Point defects in crystals that contain arsenic: calculated change in volume per atom, distance to the site's neighbours and substitution energy

This table collects the change in volume per atom, distance to the site's neighbours and substitution energy of 10 point defects in crystals that contain arsenic. Each value was calculated in UPET 0.3.1 with PET-OMAD-S.

| crystal | crystal structure | defect | change in volume (%) | mean distance to neighbours (Å) | substitution energy (eV) |
|---|---|---|---|---|---|
| Ca3As2P | P-62m | Li-doped, cell of 36 atoms | −0.683 | 2.9297 | 1.85 |
| AlGaSbAs | Cm | Hg-doped, cell of 32 atoms | 0.927 | 2.6760 | 0.87 |
| Ga4AsP3 | P-43m | Sb-doped, cell of 32 atoms | 1.465 | 2.5581 | 0.72 |
| KCu4As2 | R-3m | Sn-doped, cell of 28 atoms | 1.954 | 2.6886 | 0.61 |
| BaRu2As2 | I4/mmm | Ge-doped, cell of 25 atoms | −0.384 | 2.4202 | 0.53 |
| TaSiAs | P4/nmm | Ge-doped, cell of 24 atoms | 0.593 | 2.5848 | 0.52 |
| Al2Ga2BiAs3 | Pm | P-doped, cell of 32 atoms | −0.780 | 2.4143 | −0.08 |
| Al4GaAsP4 | Cm | S-doped, cell of 30 atoms | −0.307 | 2.4259 | −0.66 |
| CaNi2As2 | I4/mmm | P-doped, cell of 25 atoms | −1.357 | 2.2431 | −0.66 |
| Al2SbAs | R3m | Se-doped, cell of 28 atoms | −1.818 | 2.5472 | −1.16 |

The substitution energy and the distance to the site's neighbours tend to rise together: where the substitution energy is higher, the distance to the site's neighbours is mostly larger too. The comparison of P-doped Al2Ga2BiAs3 with Se-doped Al2SbAs departs from the trend: the substitution energy is −0.08 eV for P-doped Al2Ga2BiAs3 and −1.16 eV for Se-doped Al2SbAs, but the distance to the site's neighbours is 2.4143 Å and 2.5472 Å, so P-doped Al2Ga2BiAs3 has the smaller value. Among these crystals, Li-doped Ca3As2P has the highest substitution energy, at 1.85 eV, and Se-doped Al2SbAs the lowest, at −1.16 eV.

Each defect is neutral. Its energy is taken for atoms exchanged with the pure elements.